**Mean nearest-neighbour distance, static permittivity, Debye temperature and shear modulus in a set of crystals of space group Pm-3m**

We calculated the mean nearest-neighbour distance, static permittivity, Debye temperature and shear modulus of 10 crystals of space group Pm-3m with PBEsol, using VASP. The results are summarized in the table.

| crystal | mean nearest-neighbour distance (Å) | static relative permittivity | elastic Debye temperature (K) | shear modulus (GPa) |
|---|---|---|---|---|
| Li8SeO3 | 2.127 | 11.76 | 579 | 36 |
| Ca3PbF8 | 2.386 | 10.68 | 378 | 35 |
| Ba3SrF8 | 2.568 | 8.17 | 300 | 28 |
| Ca3AsBr3 | 2.931 | 11.01 | 281 | 24 |
| SrCa3Se4 | 2.984 | 12.64 | 313 | 33 |
| BaSr3S4 | 3.040 | 13.11 | 309 | 32 |
| CsK3Cl4 | 3.238 | 6.96 | 194 | 9 |
| Ba4Se3S | 3.249 | 14.92 | 222 | 24 |
| CsRb3Cl4 | 3.326 | 5.91 | 161 | 8 |
| CsK3Br4 | 3.390 | 6.69 | 149 | 7 |

Of all entries, CsK3Br4 shows the lowest Debye temperature, 149 K, while Li8SeO3 shows the highest, 579 K. In most cases, a crystal whose shear modulus is higher also has a higher Debye temperature.